**Outward shift of the neighbours and gap between filled and empty levels of point defects in crystals that contain oxygen**

Let's look at 8 point defects in crystals that contain oxygen. We use VASP 6.6.1 with r2SCAN to calculate their outward shift of the neighbours and gap between filled and empty levels, and the table sums them up.

| crystal | crystal structure | defect | mean outward shift of neighbours (Å) | gap between filled and empty levels (eV) |
|---|---|---|---|---|
| AlGa2InO6 | R3 | Ga-on-Al antisite, cell of 40 atoms | 0.056 | 3.3 |
| HfTi3O8 | C222 | Hf-on-Ti antisite (site 2 of 2), cell of 36 atoms | 0.078 | 2.7 |
| Si3GeO8 | Cmmm | Si vacancy (site 2 of 2), cell of 23 atoms | 0.109 | 0.0 |
| ZrTi2GeO8 | Pm | Ge-on-Ti antisite (site 2 of 2), cell of 24 atoms | -0.061 | 3.6 |
| NbAlPb2O6 | Pmm2 | Pb vacancy, cell of 29 atoms | 0.049 | 0.6 |
| ZrHf2GeO8 | P2/m | Zr-on-Hf antisite, cell of 24 atoms | 0.019 | 3.2 |
| Mg3In2SiO8 | Cm | O vacancy (site 6 of 8), cell of 27 atoms | 0.327 | 1.7 |
| Mg4SiGeO8 | P3m1 | O vacancy (site 3 of 4), cell of 27 atoms | -0.132 | 3.4 |

If we compare any two crystals, the one with the larger outward shift of the neighbours most often has the smaller gap between filled and empty levels. Take the Hf-on-Ti antisite in HfTi3O8 and the Pb vacancy in NbAlPb2O6. The outward shift of the neighbours of the Hf-on-Ti antisite in HfTi3O8 is larger, 0.078 Å against 0.049 Å, but its gap between filled and empty levels, 2.7 eV, is larger than that of the Pb vacancy in NbAlPb2O6, 0.6 eV. If we scan the gap between filled and empty levels column, the Ge-on-Ti antisite in ZrTi2GeO8 comes out on top and the Si vacancy in Si3GeO8 ends up at the bottom.